Table of electron affinity, ionisation energy, layer spacing and mean nearest-neighbour distance for sheets that contain iodine

The table holds calculated electron affinity, ionisation energy, layer spacing and mean nearest-neighbour distance. It covers 7 sheets that contain iodine. The method is r2SCAN+D3(BJ), and the program is the unnamed code.

```
crystal       form  electron affinity (eV)  ionisation energy (eV)  layer spacing (Å)  mean nearest-neighbour distance (Å)
Ga2SnI6   4 layers                   3.572                    5.83              7.680                               2.6288
ZnI2      3 layers                   3.214                    6.26              6.279                               2.6227
ThTe2I2   2 layers                   4.263                    5.66              7.312                               2.9929
NbI2O     2 layers                   4.359                    5.50              7.449                               2.3320
BiSbS2I2  2 layers                   3.935                    5.90              8.609                               2.7425
MgI2      2 layers                   2.466                    6.72              6.907                               2.9225
LaYI2O2   2 layers                   2.586                    6.69              9.275                               2.6479
```

Crystals with a higher ionisation energy mostly have a smaller electron affinity. BiSbS2I2 and Ga2SnI6 run against this tendency. The ionisation energy of BiSbS2I2 is higher, at 5.90 eV against 5.83 eV. Yet its electron affinity is larger, at 3.935 eV against 3.572 eV. The ionisation energy ranges from 5.50 eV for NbI2O to 6.72 eV for MgI2.